Table of volume per atom, minimum optical phonon frequency and Fermi velocity for crystals of space group P4/mmm that contain silver

This table holds calculated values of the volume per atom, minimum optical phonon frequency and Fermi velocity for 6 crystals of space group P4/mmm that contain silver. The calculations were done in VASP at the r2SCAN level. Unlike the other columns, the mean atomic mass needs no calculation of the crystal. The formula fixes it.

| crystal | volume per atom (Å³) | mean atomic mass (u) | min. optical phonon at Γ (cm⁻¹) | mean Fermi velocity (×10⁵ m/s) |
|---|---|---|---|---|
| TiAl2Ag | 15.943 | 52.4 | 150 | 4.837 |
| SrAgO2 | 14.856 | 56.9 | 99 | 8.421 |
| CuAgPt2 | 14.952 | 140.4 | 91 | 4.719 |
| Al3Ag | 16.212 | 47.2 | 77 | 11.763 |
| La2CuAg | 25.864 | 112.3 | 63 | 4.237 |
| AgHgO | 18.073 | 108.2 | −38 | 5.485 |

The largest volume per atom in the table belongs to La2CuAg (25.864 Å³). The smallest volume per atom belongs to SrAgO2 (14.856 Å³). There is a general tendency for the volume per atom to be smaller in crystals whose minimum optical phonon frequency is higher. Compare TiAl2Ag with SrAgO2. Although the minimum optical phonon frequency of TiAl2Ag (150 cm⁻¹) is higher than that of SrAgO2 (99 cm⁻¹), the volume per atom of TiAl2Ag (15.943 Å³) is larger than that of SrAgO2 (14.856 Å³). Some of the phonon frequencies in the table are listed as negative numbers. By convention, these are imaginary frequencies, and their presence means the structure is not stable as it stands.